## Crystals that contain fluorine: band gaps

Here we list band gaps for 12 crystals that contain fluorine. The calculations used LDA and were run in GPAW 26.7.0. The structures used here come from an earlier relaxation with PBE+D3(BJ). Mean atomic mass comes from the chemical formula, not from the calculations. LDA usually gives band gaps that are smaller than measured values. Whether a crystal can be made is not shown by these calculations. Some entries are known only in theory.

| crystal | structure | band gap (eV) | mean atomic mass (u) |
|---|---|---|---|
| SnBiF | P3m1 | 0.0 | 115.6 |
| NbSbAs2F2 | P-6m2 | 0.0 | 67.1 |
| WPF | P-6m2 | 0.0 | 77.9 |
| WMoN2F2 | P-6m2 | 0.0 | 57.6 |
| SnPF | P3m1 | 0.4 | 56.2 |
| LiPNF | R3m | 1.1 | 17.7 |
| SbI3Cl3F5 | P1 | 1.3 | 58.7 |
| LiSbNF | R3m | 1.3 | 40.4 |
| LiBiNF | R3m | 1.4 | 62.2 |
| AgSbBr2F2 | Pmn2_1 | 1.7 | 71.2 |
| BiF5 | I4/m | 1.9 | 50.7 |
| HfBr2F2 | Cmmm | 2.1 | 75.3 |

Knowing the band gap of a crystal here does not help predict its mean atomic mass.